Listed here are the formation energy, net spin moment per atom outside the frozen 4f shells and volume per atom of 14 crystals that contain iron. All values were obtained from PBE calculations run in VASP.

| crystal | formation energy (eV/atom) | net moment per atom, without frozen 4f (μB) | volume per atom (Å³) |
|---|---|---|---|
| Tb2Fe3Co9P7 (P-6) | −0.780 | 0.115 | 12.0 |
| TbFe10Si2 (Immm) | −0.244 | 1.549 | 12.6 |
| TmV2Fe10 (Immm) | −0.084 | 1.274 | 12.8 |
| ErV4Cr4Fe4 (I4/mmm) | 0.000 | 0.168 | 13.1 |
| SmFe10Re2 (Immm) | −0.014 | 1.481 | 13.3 |
| Ho5Fe2C7 (Cmmm) | −0.257 | 0.000 | 13.4 |
| PrFeIrSi2 (P4/nmm) | −0.722 | 0.000 | 16.7 |
| Er2Fe5Pb (Cmcm) | 0.012 | 1.337 | 17.8 |
| PrIn6Fe6 (Immm) | −0.001 | 0.996 | 17.8 |
| LiHo4Fe4Cu3 (P6_3mc) | 0.093 | 0.641 | 18.0 |
| Tm3FeP3 (C2/m) | −1.171 | 0.000 | 18.3 |
| Tb2Ga8Fe (P4/mmm) | −0.446 | 0.000 | 18.4 |
| Tb10Ga4Fe3Ru3 (R3) | −0.335 | 0.000 | 21.6 |
| TbY2FeGe2 (Pnma) | −0.637 | 0.000 | 22.5 |

Where a crystal has a higher formation energy than another, its net spin moment per atom outside the frozen 4f shells is in most cases larger as well. Exceptions exist, such as LiHo4Fe4Cu3 compared with TbFe10Si2. The formation energy of LiHo4Fe4Cu3 (0.093 eV/atom) is higher than that of TbFe10Si2 (−0.244 eV/atom), but its net spin moment per atom outside the frozen 4f shells (0.641 μB) is smaller than 1.549 μB. The highest formation energy in the table is found for LiHo4Fe4Cu3 (0.093 eV/atom), and the lowest formation energy for Tm3FeP3 (−1.171 eV/atom).